**Formation energy and volume per atom in crystals of space group P-1 from calculations**

I calculated the formation energy and volume per atom of 12 crystals of space group P-1 with PBEsol. The program used was VASP. The results are collected in the table. Unlike the other values, the mean atomic mass is not a result of the calculations. It is taken from the formula.

| crystal | mean atomic mass (u) | formation energy (eV/atom) | volume per atom (Å³) |
|---|---|---|---|
| SiGeSn2O8 | 38.8 | -1.98 | 10.3 |
| LiMn3CrO8 | 27.1 | -1.85 | 10.6 |
| TiGeSn2O8 | 40.5 | -2.09 | 11.0 |
| MnCuO2 | 37.6 | -1.25 | 11.2 |
| Sr3Cu2PbO6 | 57.8 | -1.87 | 14.4 |
| CaC2 | 21.4 | 0.07 | 15.5 |
| Zr7As4O8 | 56.1 | -2.34 | 16.4 |
| KBaNaSnO4 | 47.8 | -1.85 | 16.6 |
| K4PbO4 | 47.5 | -1.33 | 20.7 |
| Nb4S5O5 | 43.7 | -1.54 | 22.6 |
| Ta4S5O5 | 68.9 | -1.59 | 23.3 |
| Ca4ZrHf3Te12 | 115.9 | -1.07 | 29.6 |

The table spans values of the volume per atom from 10.3 Å³ to 29.6 Å³. The top value is found for Ca4ZrHf3Te12. The bottom value is found for SiGeSn2O8. In most cases, a larger volume per atom goes with a higher mean atomic mass. One exception can be seen when Nb4S5O5 is compared with Sr3Cu2PbO6. Nb4S5O5 has the larger volume per atom, 22.6 Å³ against 14.4 Å³. But its mean atomic mass is lower, 43.7 u against 57.8 u.